The table below lists the density of states near the Fermi level and defect formation energy of 9 point defects in crystals that contain zinc, calculated with r2SCAN in the unnamed code.

| crystal | crystal structure | defect | DOS within 0.4 eV of the Fermi level (states/eV per atom) | defect formation energy (eV) |
|---|---|---|---|---|
| Ca3ZnCu2O6 | P2/m | Zn-on-Cu antisite, cell of 24 atoms | 0.130 | −0.8 |
| ZnNi2Ge | Heusler | Ni vacancy, cell of 31 atoms | 0.480 | 0.2 |
| ZnCuAgPt | Pmm2 | Ag-on-Zn antisite, cell of 32 atoms | 0.295 | 0.5 |
| ZnNiCu2 | P4/mmm | Cu vacancy, cell of 31 atoms | 0.300 | 1.2 |
| ZnSnSbAs | R3m | Sb vacancy, cell of 27 atoms | 0.202 | 1.5 |
| ZnCuS2 | P3m1 | Cu-on-Zn antisite, +2% biaxial strain in the (0001) plane, cell of 36 atoms | 0.557 | 1.5 |
| MnZnNi6 | P4/mmm | Ni vacancy (site 2 of 2), cell of 31 atoms | 0.749 | 1.7 |
| Hf3ZnN | Cmcm | Hf vacancy (14-fold site), cell of 29 atoms | 0.563 | 3.6 |
| TiZn3AgP4 | P-43m | Ti vacancy, cell of 35 atoms | 0.498 | 5.1 |

Crystals with a higher defect formation energy mostly had a higher density of states near the Fermi level as well, though not in every case. An exception to this was found in the Sb vacancy in ZnSnSbAs compared with the Ni vacancy in ZnNi2Ge: 1.5 eV against 0.2 eV for the defect formation energy, which is higher for the Sb vacancy in ZnSnSbAs, but 0.202 states/eV per atom against 0.480 states/eV per atom for the density of states near the Fermi level, which is lower for the Sb vacancy in ZnSnSbAs. Likewise, the Ti vacancy in TiZn3AgP4 had a higher defect formation energy than the Ni vacancy in MnZnNi6, 5.1 eV as opposed to 1.7 eV, while the density of states near the Fermi level of the Ti vacancy in TiZn3AgP4 was lower than that of the Ni vacancy in MnZnNi6, 0.498 states/eV per atom as opposed to 0.749 states/eV per atom. The Ni vacancy in MnZnNi6 came out with the highest density of states near the Fermi level, 0.749 states/eV per atom, while the Zn-on-Cu antisite in Ca3ZnCu2O6 had the lowest density of states near the Fermi level, 0.130 states/eV per atom.

Defect energies are for neutral defects, with atoms exchanged with the pure elements.